This table collects calculated degree of spin polarisation near the Fermi level and maximum atomic spin moment for 9 crystals that contain strontium, obtained with PBEsol in SIESTA. Before these calculations, all structures had been relaxed with r2SCAN. Values of mean atomic mass follow from each formula and are not outputs of the calculations.

| crystal | degree of spin polarisation (%) | mean atomic mass (u) | max. spin moment of an atom (μB) |
|---|---|---|---|
| SrMn2BiO6 (I4mm) | 99 | 50.25 | 3.157 |
| Sr2NbFeO6 (P4/mmm) | 39 | 42.00 | 3.269 |
| Sr2TaRuO6 (P4/mmm) | 33 | 55.33 | 0.745 |
| Sr2FeO3 (Immm) | 70 | 46.51 | 2.892 |
| SrLuFe2O5 (P4/mmm) | 46 | 50.47 | 3.266 |
| Sr2FeBiO6 (P4/mmm) | 7 | 53.61 | 3.368 |
| SrCaRu2O6 (I-42m) | 24 | 42.58 | 1.135 |
| SrLaFe2O5 (P4/mmm) | 52 | 46.47 | 3.332 |
| SrYFe2O5 (P4/mmm) | 47 | 40.91 | 3.290 |

- Sorting by mean atomic mass gives no clear order in maximum atomic spin moment.
- The largest maximum atomic spin moment in the table belongs to Sr2FeBiO6 (3.368 μB), the smallest to Sr2TaRuO6 (0.745 μB).
- A mean maximum atomic spin moment of 3.236 μB holds for the 6 crystals that contain iron, and a mean of 1.679 μB for all others.